We consider 9 films that contain indium. Their ionisation energy and band gap, given in the table, are results of HSE06 calculations carried out in VASP. All structures entered the calculations in the form obtained from an earlier relaxation with LDA.

```json
[
  {"crystal": "InGaZnO4(11-20)", "crystal structure": "R3m", "film": "4.9 Å", "ionisation energy (eV)": 6.7, "band gap (eV)": 2.7},
  {"crystal": "InAlN2(110)", "crystal structure": "I-42d", "film": "6.6 Å", "ionisation energy (eV)": 5.9, "band gap (eV)": 2.2},
  {"crystal": "InAgAsI(11-20)", "crystal structure": "R3m", "film": "8.6 Å", "ionisation energy (eV)": 5.8, "band gap (eV)": 2.1},
  {"crystal": "In3AsP2(11-20)", "crystal structure": "P3m1", "film": "8.3 Å", "ionisation energy (eV)": 5.5, "band gap (eV)": 1.9},
  {"crystal": "GaInSb2(100)", "crystal structure": "Pmn2_1", "film": "8.8 Å", "ionisation energy (eV)": 5.1, "band gap (eV)": 1.6},
  {"crystal": "ScIn3Te2Se2(100)", "crystal structure": "–", "film": "8 Å, Se at the surface", "ionisation energy (eV)": 5.7, "band gap (eV)": 1.2},
  {"crystal": "ScInN2(110)", "crystal structure": "P4/mmm", "film": "9.0 Å", "ionisation energy (eV)": 4.2, "band gap (eV)": 1.1},
  {"crystal": "ScIn3Te4(100)", "crystal structure": "I-42m", "film": "12.4 Å", "ionisation energy (eV)": 5.2, "band gap (eV)": 0.7},
  {"crystal": "In3SbAsP(100)", "crystal structure": "Imm2", "film": "6.5 Å", "ionisation energy (eV)": 5.0, "band gap (eV)": 0.6}
]
```

A general tendency may be observed here: the larger the band gap, the higher, as a rule, the ionisation energy. The tendency does not hold in every case. Compare In3AsP2(11-20) and ScIn3Te2Se2(100): the former has the larger band gap (1.9 eV against 1.2 eV), but its ionisation energy is lower (5.5 eV against 5.7 eV). The ionisation energy is highest for InGaZnO4(11-20), which reaches 6.7 eV, and lowest for ScInN2(110), which has 4.2 eV. If we separate the 3 crystals that contain scandium from the rest, we find a mean ionisation energy of 5.0 eV for them and of 5.7 eV for the others.